Point defects in crystals that contain selenium and their computed maximum shift of a host atom and outward shift of the neighbours

The values of maximum shift of a host atom and outward shift of the neighbours below were calculated, not measured. They cover 7 point defects in crystals that contain selenium and were obtained with PET-OMat-S+D3(BJ) in UPET.

```json
[
  {"crystal": "GaSe", "crystal structure": "–", "defect": "Ga-on-Se antisite, sheet, cell of 36 atoms", "max. shift of a host atom (Å)": 0.253, "mean outward shift of neighbours (Å)": 0.19},
  {"crystal": "SnSe2", "crystal structure": "–", "defect": "Sn-on-Se antisite, sheet, cell of 36 atoms", "max. shift of a host atom (Å)": 0.716, "mean outward shift of neighbours (Å)": 0.18},
  {"crystal": "GaInSe2", "crystal structure": "P-6m2", "defect": "In-on-Ga antisite, cell of 32 atoms", "max. shift of a host atom (Å)": 0.165, "mean outward shift of neighbours (Å)": 0.13},
  {"crystal": "WMo3Se2S6", "crystal structure": "P3m1", "defect": "W-on-Mo antisite (site 2 of 3), cell of 36 atoms", "max. shift of a host atom (Å)": 0.005, "mean outward shift of neighbours (Å)": 0.00},
  {"crystal": "MoSeS", "crystal structure": "P-6m2", "defect": "Mo vacancy (next to 6 S), cell of 23 atoms", "max. shift of a host atom (Å)": 0.035, "mean outward shift of neighbours (Å)": -0.01},
  {"crystal": "W4SeS7", "crystal structure": "Cm", "defect": "W vacancy (site 4 of 4), cell of 23 atoms", "max. shift of a host atom (Å)": 0.233, "mean outward shift of neighbours (Å)": -0.03},
  {"crystal": "Zn2TeSe", "crystal structure": "P-4m2", "defect": "Te vacancy, cell of 31 atoms", "max. shift of a host atom (Å)": 0.845, "mean outward shift of neighbours (Å)": -0.20}
]
```

The maximum shift of a host atom and the outward shift of the neighbours show no clear relation in this table. The largest outward shift of the neighbours belongs to the Ga-on-Se antisite in GaSe. The smallest belongs to the Te vacancy in Zn2TeSe.